For 19 point defects in crystals that contain aluminium, the change in volume per atom and distance to the site's neighbours were calculated with PBEsol in VASP and are given in the table.

```
crystal      crystal structure                                                             defect  change in volume (%)  mean distance to neighbours (Å)
Al5Co2                P6_3/mmc                                         Zn-doped, cell of 28 atoms                -0.323                            2.781
AlBN2                    P-4m2  Ge-doped, −1% biaxial strain in the (001) plane, cell of 32 atoms                 0.024                            1.843
NbAl2Ru                  I-4m2                                         Ag-doped, cell of 32 atoms                 1.228                            2.811
Al3Ni                    P-6m2                                                           11.1% Cu                 0.491                            2.500
AlGa2N3                   P3m1                                                            16.7% O                 2.312                            2.019
AlGa2In3As6              P-4m2                                         Si-doped, cell of 24 atoms                -0.340                            2.497
AlIn2N3                   P3m1                                         Pb-doped, cell of 24 atoms                 4.690                            2.280
Al5Sb2P3                 I-4m2                                                             10% Zn                -0.598                            2.396
Al5As4P                  I-4m2                                         Pb-doped, cell of 50 atoms                 1.590                            2.748
Al4Ni3Pt                    R3                                                           6.25% Ga                 0.036                            2.689
TiNbAl6                   C2/m                                                           8.33% Zn                -0.512                            2.792
Al4Ga4AsP7                P3m1                                                           14.3% Ge                 1.625                            2.485
Ti2AlCu                 P4/mmm                                                           12.5% Pb                 1.742                            2.876
Al2Cu2Rh                   R3m                                                           12.5% Si                -0.446                            2.630
Al2GaP2N                  P3m1                                         Ge-doped, cell of 24 atoms                 0.928                            2.206
Al5Ag2                    R-3m                                                              5% Cd                 1.176                            2.872
GaAl3As4                 P-43m                                         In-doped, cell of 32 atoms                 1.302                            2.608
AlRe2                   I4/mmm                                         Mn-doped, cell of 27 atoms                -0.904                            2.781
GaAl3N4                     Cm                                         Ge-doped, cell of 32 atoms                 1.189                            1.982
```

Change in volume per atom does not follow distance to the site's neighbours in any clear way across these crystals.